## The elastic constant C33 and longitudinal speed of sound of crystals that contain niobium

For 8 crystals that contain niobium, the elastic constant C33 and longitudinal speed of sound were calculated with MACE-MPA-0+D3(BJ), using MACE 0.3.16, and are collected in the table below.

| crystal | structure | C33 (GPa) | longitudinal speed of sound (km/s) |
|---|---|---|---|
| ScNbGe2O8 | I-4m2 | 437.6 | 7.75 |
| Li2NbSbO6 | R-3 | 240.7 | 7.28 |
| ScNbSi2O8 | I-4m2 | 452.5 | 8.90 |
| NaLiTaNbO6 | R3 | 206.2 | 5.86 |
| RbLiNb2O6 | R3 | 17.8 | 4.11 |
| Li2NbVO6 | R-3 | 239.7 | 7.97 |
| Ba2YNbO6 | P4/mmm | 250.1 | 6.25 |
| LaNbSi2O8 | I-4m2 | 421.8 | 7.29 |

Crystals with a higher longitudinal speed of sound tend to have a higher elastic constant C33 as well, though not without exception. Not every pair follows the tendency. Li2NbVO6 has the higher longitudinal speed of sound (7.97 km/s, compared with 6.25 km/s for Ba2YNbO6), yet its elastic constant C33 is lower (239.7 GPa, compared with 250.1 GPa). Li2NbSbO6 and LaNbSi2O8 almost share a longitudinal speed of sound (7.28 km/s, 7.29 km/s), while their elastic constant C33 values, 240.7 GPa and 421.8 GPa, lie clearly apart. The longitudinal speed of sound ranges from 4.11 km/s for RbLiNb2O6 to 8.90 km/s for ScNbSi2O8.